Using PySCF at the PBEsol level, we computed the band gap and effective electron mass of 9 crystals that contain phosphorus. The table collects these results.

<table>
<tr><th>crystal</th><th>band gap (eV)</th><th>electron mass (mₑ)</th></tr>
<tr><td>TiCoP (half-Heusler)</td><td>1.4</td><td>0.56</td></tr>
<tr><td>Al2AsP (F-43m)</td><td>1.3</td><td>0.32</td></tr>
<tr><td>Al4SbAs2P (Pmm2)</td><td>0.6</td><td>0.30</td></tr>
<tr><td>GaBSbP (P3m1)</td><td>0.5</td><td>0.30</td></tr>
<tr><td>OsP2 (Pnnm)</td><td>0.7</td><td>0.77</td></tr>
<tr><td>Al4SbAs2P (Pm)</td><td>0.5</td><td>0.29</td></tr>
<tr><td>OsAsP (P2_12_12)</td><td>0.5</td><td>1.14</td></tr>
<tr><td>AlIn3P4 (P-43m)</td><td>1.2</td><td>0.10</td></tr>
<tr><td>OsAsP (P2/m)</td><td>0.6</td><td>0.82</td></tr>
</table>

Knowing the band gap of a crystal here tells us little about its effective electron mass. If we take only the 3 crystals that contain osmium, we find a mean effective electron mass of 0.91 mₑ, compared with 0.31 mₑ for all others. No crystal in the table exceeds OsAsP (P2_12_12) in effective electron mass (1.14 mₑ), and none falls below AlIn3P4 (0.10 mₑ).